Table of change in volume per atom, density of states near the Fermi level and distance to the site's neighbours for point defects in crystals that contain sulfur

This section records the change in volume per atom, density of states near the Fermi level and distance to the site's neighbours calculated for 17 point defects in crystals that contain sulfur. All values came from PBEsol calculations carried out in GPAW.

```
crystal   crystal structure                      defect  change in volume (%)  DOS within 0.4 eV of the Fermi level (states/eV per atom)  mean distance to neighbours (Å)
CuS2                   Pa-3   P-doped, cell of 24 atoms                  -0.1                                                       0.48                             2.06
NbS                 WC type                    5.56% Ta                   0.0                                                       0.58                             2.49
NaCu4S4               P-3m1                     6.25% I                   2.8                                                       0.25                             2.69
Co3S4                 Fd-3m                    16.7% Ni                   0.6                                                       0.56                             2.13
Cu3SbS4               I-42m   W-doped, cell of 32 atoms                  -1.4                                                       0.27                             2.25
LiTiS2                P-3m1                    5.56% As                   0.9                                                       0.43                             2.54
ZnCuTeS                 R3m                      25% Sb                   5.5                                                       0.40                             2.63
Ti2CS              P6_3/mmc  Hf-doped, cell of 32 atoms                   1.4                                                       0.29                             2.22
Ni3S4                 Fd-3m                    8.33% Fe                  -0.5                                                       0.57                             2.09
Al2CS                   R3m                       25% P                   0.3                                                       0.20                             1.78
Ni3Sn2S2               R-3m                      25% As                  -2.0                                                       0.47                             2.72
CaTi2S4                P2/m                    12.5% Pb                   3.7                                                       0.50                             2.76
Ge3C2S2                  P3  As-doped, cell of 28 atoms                  -0.2                                                       0.07                             2.38
GaCuSeS                P3m1                    11.1% As                   0.1                                                       0.20                             2.42
K2TiCuS4              P-6m2  Se-doped, cell of 32 atoms                   1.2                                                       0.46                             2.47
Ti4TeS3               P-6m2                       25% W                  -1.0                                                       0.75                             2.43
NiS2                   Pa-3                      25% Sn                  12.5                                                       0.68                             2.69
```

The highest density of states near the Fermi level in the table was that of Ti4TeS3 with 25% W (0.75 states/eV per atom), and the lowest was that of As-doped Ge3C2S2 (0.07 states/eV per atom). Across these crystals, the distance to the site's neighbours varied without any evident pattern with respect to the density of states near the Fermi level. Averaged over the 3 crystals that contain carbon, the density of states near the Fermi level was 0.19 states/eV per atom, and over the remaining ones 0.47 states/eV per atom.